Density and mean nearest-neighbour distance across crystals that contain selenium

The 12 crystals that contain selenium in the table below are compared by their density and mean nearest-neighbour distance. Every entry is a calculated value, obtained with PBEsol as implemented in VASP.

```
crystal              density (g/cm³)  mean nearest-neighbour distance (Å)
Al4TeSeS2 (Pm)                 3.034                                 2.36
LiZnPSe4 (I-4)                 4.109                                 2.30
MgCdSe2 (Aem2)                 4.506                                 2.58
Cd2SeS (I-42d)                 5.270                                 2.56
SiGeSn2Se8 (P-1)               5.501                                 2.52
Ti2FeSeS2 (C2)                 5.530                                 2.41
Te8Se (C2)                     6.533                                 2.83
HfSeS (Cm)                     6.869                                 2.57
ZnWSe4 (P-42_1m)               7.109                                 2.43
MgZnHg6Te6SeS (R3m)            7.152                                 2.64
PbSe (Cmcm)                    8.270                                 3.07
Hg2TeSe (P4/mmm)              10.053                                 2.92
```

The density ranges from 3.034 g/cm³ for Al4TeSeS2 to 10.053 g/cm³ for Hg2TeSe. A larger mean nearest-neighbour distance usually goes along with a higher density, although the pattern is not strict. The trend fails for MgCdSe2 against ZnWSe4: MgCdSe2 leads in mean nearest-neighbour distance (2.58 Å against 2.43 Å), but its density is lower (4.506 g/cm³ against 7.109 g/cm³).